### The volume per atom and density of states near the Fermi level of crystals that contain niobium

For 12 crystals that contain niobium, the volume per atom and density of states near the Fermi level were calculated with PBE+D3(BJ) using GPAW 26.7.0, and the results are collected in the table below. The mean atomic mass requires no calculation. It is obtained from the formula of each crystal.

| crystal | volume per atom (Å³) | DOS within 0.2 eV of the Fermi level (states/eV per atom) | mean atomic mass (u) |
|---|---|---|---|
| NbSe2 (CdI2 type) | 20.6 | 0.546 | 83.6 |
| HfNbSe4 (P2/m) | 22.2 | 0.424 | 97.9 |
| NbPC2 (P6_3mc) | 11.5 | 0.730 | 37.0 |
| NbSbTe4 (P-6m2) | 27.2 | 0.746 | 120.8 |
| NbS2 (CdI2 type) | 18.2 | 0.542 | 52.3 |
| NbPCl (P3m1) | 18.8 | 0.764 | 53.1 |
| HfNbPtSe6 (P3m1) | 22.0 | 0.345 | 104.5 |
| NbMo2Se3S3 (Cm) | 18.6 | 0.371 | 68.7 |
| NbSbAs2F2 (P-6m2) | 17.6 | 0.296 | 67.1 |
| NbWSe2S2 (P3m1) | 19.1 | 0.460 | 83.1 |
| NbSi2Bi (P6_3mc) | 25.6 | 0.562 | 89.5 |
| NbSn2Se2S4 (Cm) | 22.8 | 0.233 | 68.5 |

Of the crystals in the table, NbPCl has the highest density of states near the Fermi level (0.764 states/eV per atom) and NbSn2Se2S4 the lowest (0.233 states/eV per atom). For the crystals considered here, the density of states near the Fermi level and the mean atomic mass vary largely independently of each other. The mean density of states near the Fermi level is 0.397 states/eV per atom for the 6 crystals that contain selenium and 0.607 states/eV per atom for those that do not.